**Effective hole mass and density computed for a set of crystals that contain sulfur**

The table lists effective hole mass and density for 6 crystals that contain sulfur, calculated with r2SCAN+D3(BJ)-ATM in the unnamed code.

```
crystal            hole mass (mₑ)  density (g/cm³)
MgZn4S5 (Imm2)                0.5             3.72
NbCu3S4 (P-43m)               0.8             4.24
MgZn4S3O2 (Imm2)              0.5             4.26
Ga2In2Se3S (P3m1)             0.3             5.00
Ga2Cu2Se3S (C2)               0.3             5.37
Bi4S3O3 (C2)                  0.7             7.50
```

Among these crystals, Bi4S3O3 has the highest density, 7.50 g/cm³, and MgZn4S5 has the lowest, 3.72 g/cm³. The density and the effective hole mass vary largely independently of one another across the table.